This table collects lattice parameter a and elastic constant C12 for 15 crystals with the rock-salt structure, all obtained from PW91 calculations in SIESTA.

```
crystal,a (Å),C12 (GPa)
SnSe,6.107,11.6
CsF,6.055,14.9
RbF,5.715,15.2
MgTe,6.008,22.4
YS,5.533,24.3
LaS,5.908,24.4
MgSe,5.539,32.3
CdSe,5.738,35.9
ZrSi,5.407,37.4
LaO,5.174,61.7
SnO,5.141,68.8
MgO,4.278,77.2
LaN,5.326,79.1
CdO,4.771,96.8
NbC,4.492,121.5
```

Crystals with a larger lattice parameter a mostly have a lower elastic constant C12. CdSe departs from the tendency relative to YS: a larger lattice parameter a (5.738 Å against 5.533 Å) with a higher elastic constant C12 (35.9 GPa against 24.3 GPa). The lattice parameter a ranges from 4.278 Å for MgO to 6.107 Å for SnSe.